Overview of Debye temperature, formation energy and elastic constant C44 for crystals that contain palladium

For 16 crystals that contain palladium we calculated the Debye temperature, formation energy and elastic constant C44 with PET-MAD-S 1.6 in UPET 0.3.1, and the results are in the table below. Keep in mind that the mean atomic mass is worked out from the formula alone.

| crystal | structure | elastic Debye temperature (K) | mean atomic mass (u) | formation energy (eV/atom) | C44 (GPa) |
|---|---|---|---|---|---|
| Ti4PdPt3Si4 | P-43m | 384.63 | 82.96 | -0.9417 | 88.24 |
| Ti3Pd2 | I4/mmm | 343.01 | 71.29 | -0.4385 | 80.38 |
| V3Pd2 | I4/mmm | 346.65 | 73.13 | -0.2242 | 66.07 |
| Pd3Sn | Cu3Au type | 288.41 | 109.49 | -0.4990 | 65.29 |
| Al3GaPd4 | R3 | 376.81 | 72.04 | -0.8661 | 63.09 |
| CaPdBN | P4/nmm | 485.41 | 42.83 | -1.0629 | 60.85 |
| Li2AlPd | F-43m | 353.97 | 36.82 | -0.5216 | 44.96 |
| SrPd2AsP | I4mm | 292.21 | 81.27 | -0.8717 | 44.48 |
| InCuPdBi | P3m1 | 178.34 | 123.44 | -0.1704 | 40.01 |
| Cu3Au2PdSn6 | R3 | 200.00 | 116.94 | -0.1181 | 34.01 |
| InPd5 | R32 | 250.36 | 107.82 | -0.3215 | 30.27 |
| PdIrGe | P4/nmm | 249.28 | 123.76 | -0.2818 | 24.79 |
| InAu2Pd | P4/mmm | 157.52 | 153.79 | -0.3033 | 22.76 |
| PdTe2 | Pa-3 | 161.00 | 120.54 | -0.2926 | 17.60 |
| AuPdSnBi | P3m1 | 131.26 | 157.77 | -0.2190 | 16.70 |
| PdPtSbAs | P3m1 | 185.60 | 124.55 | -0.3602 | 14.54 |

There is a rough trend that the elastic constant C44 is higher where the Debye temperature is higher. The trend breaks for CaPdBN and Ti3Pd2. CaPdBN has a Debye temperature of 485.41 K and Ti3Pd2 one of 343.01 K, yet the elastic constant C44 is 60.85 GPa for CaPdBN and 80.38 GPa for Ti3Pd2, so lower for CaPdBN.